## A table of crystals that contain zinc with their minimum direct gap and effective hole mass

We consider 8 crystals that contain zinc. Their minimum direct gap and effective hole mass, given in the table, are results of r2SCAN calculations carried out in VASP. The structures on which these results rest had been relaxed with PBEsol beforehand. It should be borne in mind that calculations of this kind do not show whether all of these crystals can be made. Some of them exist only on paper.

| crystal | minimum direct gap (eV) | hole mass (mₑ) |
|---|---|---|
| Zn5Se4S (R3m) | 2.0 | 0.3 |
| ZnS (wurtzite) | 2.9 | 0.5 |
| Mg5ZnSe6 (Cmmm) | 1.3 | 0.5 |
| Zn3Be2SeS4 (R3m) | 3.4 | 0.5 |
| ZnO (wurtzite) | 1.2 | 0.6 |
| ZnAl2S4 (spinel) | 2.9 | 0.6 |
| MgTi2ZnO6 (Cm) | 4.0 | 1.4 |
| Zn2Al2CdO6 (R3m) | 1.0 | 1.5 |

In this table, the minimum direct gap and the effective hole mass show no clear relation to each other. Among these crystals, MgTi2ZnO6 has the largest minimum direct gap and Zn2Al2CdO6 the smallest.